# Films that contain cadmium: electron affinity and minimum direct gap

This table gives the electron affinity and minimum direct gap of 14 films that contain cadmium as calculated with LDA in SIESTA. All calculations start from structures that were relaxed earlier with PBE.

\begin{tabular}{lrrrr}
\hline
crystal & crystal structure & film & electron affinity (eV) & minimum direct gap (eV) \\
\hline
Cd2SeS(11-20) & P3m1 & 8.6 Å & 4.52 & 1.712 \\
Cd2HgTe2Se(010) & Imm2 & 9.2 Å & 4.39 & 1.026 \\
CdHgS2(11-20) & P3m1 & 6.3 Å & 4.38 & 1.788 \\
MgCd3HgTe5(100) & Imm2 & 9.4 Å & 4.13 & 1.303 \\
HfCdO3(001) & C2/m & 21.2 Å & 4.13 & 2.394 \\
ZnCdSb4(110) & F222 & 4.6 Å & 3.99 & 0.235 \\
Zn4CdSe5(100) & I-4m2 & 6.2 Å & 3.98 & 1.771 \\
ZnCd4Te5(100) & Imm2 & 9.2 Å & 3.96 & 1.472 \\
Zn3Cd2SeS4(11-20) & R3m & 4.0 Å & 3.74 & 2.619 \\
MgCdTe2(11-20) & P3m1 & 7.0 Å & 3.58 & 2.171 \\
CdAs(001) & Pbca & 4.1 Å & 3.57 & 1.302 \\
Zn4CdS5(100) & I-4m2 & 3.9 Å & 3.56 & 2.647 \\
MgCd2Te3(11-20) & P3m1 & 4.7 Å & 3.48 & 2.331 \\
ZrCdSeC(11-20) & P3m1 & 6.0 Å & 2.40 & 1.242 \\
\hline
\end{tabular}

In these data the electron affinity does not follow the minimum direct gap in any evident way.